Mean nearest-neighbour distances of crystals that contain tin

We calculate the mean nearest-neighbour distances of 10 crystals that contain tin with rev-vdW-DF2, running VASP, and collect the results in this table. The mean atomic mass column needs only the formula of each crystal, not a calculation.

```json
[
  {"crystal": "MoSnO5 (P2_1/m)", "mean atomic mass (u)": 42.09, "mean nearest-neighbour distance (Å)": 1.8786},
  {"crystal": "MgGe2SnS5 (P3m1)", "mean atomic mass (u)": 49.84, "mean nearest-neighbour distance (Å)": 2.5405},
  {"crystal": "SnGeSiC (R3m)", "mean atomic mass (u)": 57.86, "mean nearest-neighbour distance (Å)": 2.1886},
  {"crystal": "NbSn2BiO6 (R3)", "mean atomic mass (u)": 63.53, "mean nearest-neighbour distance (Å)": 2.0759},
  {"crystal": "CdSnO2 (P4/nmm)", "mean atomic mass (u)": 65.78, "mean nearest-neighbour distance (Å)": 2.2408},
  {"crystal": "SnO (Pnma)", "mean atomic mass (u)": 67.35, "mean nearest-neighbour distance (Å)": 2.1458},
  {"crystal": "Sn4AsS2Cl (Pm)", "mean atomic mass (u)": 81.17, "mean nearest-neighbour distance (Å)": 2.6689},
  {"crystal": "Sn2Te3S (Cm)", "mean atomic mass (u)": 108.71, "mean nearest-neighbour distance (Å)": 2.8249},
  {"crystal": "SnPbSeS (Pm)", "mean atomic mass (u)": 109.24, "mean nearest-neighbour distance (Å)": 2.7488},
  {"crystal": "SnPbAs2 (R3m)", "mean atomic mass (u)": 118.94, "mean nearest-neighbour distance (Å)": 2.6800}
]
```

As a rule, though not without exceptions, the mean atomic mass is higher where the mean nearest-neighbour distance is larger. The tendency does not hold for MgGe2SnS5 and SnO. Although MgGe2SnS5 has a larger mean nearest-neighbour distance (2.5405 Å, against 2.1458 Å for SnO), its mean atomic mass of 49.84 u is lower than the 67.35 u of SnO. Sn2Te3S and SnPbAs2 give another counterexample. Compared with SnPbAs2, Sn2Te3S shows a larger mean nearest-neighbour distance (2.8249 Å versus 2.6800 Å) together with a lower mean atomic mass (108.71 u versus 118.94 u). The mean nearest-neighbour distance ranges from 1.8786 Å for MoSnO5 to 2.8249 Å for Sn2Te3S. Nearly equal mean nearest-neighbour distances (2.6689 Å for Sn4AsS2Cl, 2.6800 Å for SnPbAs2) go with clearly different mean atomic masses (81.17 u and 118.94 u).